# Table of bulk modulus, minimum optical phonon frequency and mean nearest-neighbour distance for crystals of space group P-3m1 that contain sulfur

The table lists the bulk modulus, minimum optical phonon frequency and mean nearest-neighbour distance of 13 crystals of space group P-3m1 that contain sulfur, calculated with PET-OMAD-S in UPET.

\begin{tabular}{lrrr}
\hline
crystal & bulk modulus (GPa) & min. optical phonon at Γ (cm⁻¹) & mean nearest-neighbour distance (Å) \\
\hline
Cd2SnS3 & 70 & 66 & 2.74 \\
CdPb2Te2S & 48 & 46 & 2.98 \\
Sn3Te2S & 49 & 27 & 3.01 \\
ZnPb2Te2S & 51 & 36 & 2.90 \\
Nb2BiPS4 & 88 & 27 & 2.47 \\
Cd6SeS5 & 76 & 39 & 2.71 \\
GaIn2S3 & 53 & 59 & 2.72 \\
Pb3Te2S & 45 & 41 & 3.10 \\
Mg2PbSe2S & 61 & 68 & 2.75 \\
ZnSn2S3 & 68 & -39 & 2.70 \\
Ge3Te2S & 57 & -92 & 2.83 \\
SnPb2S3 & 53 & 45 & 2.91 \\
SnPb2Te2S & 47 & 41 & 3.05 \\
\hline
\end{tabular}

No crystal in the table exceeds the bulk modulus of Nb2BiPS4, which is 88 GPa, and none falls below that of Pb3Te2S, which is 45 GPa. In most of the table, where the mean nearest-neighbour distance is larger, the bulk modulus is lower. The tendency does not hold for Mg2PbSe2S and GaIn2S3. The mean nearest-neighbour distance of Mg2PbSe2S, 2.75 Å, is larger than that of GaIn2S3, 2.72 Å, but its bulk modulus, 61 GPa, is higher than the 53 GPa of GaIn2S3. Frequencies listed as negative are imaginary. Their presence means that the structure, as given, is not stable.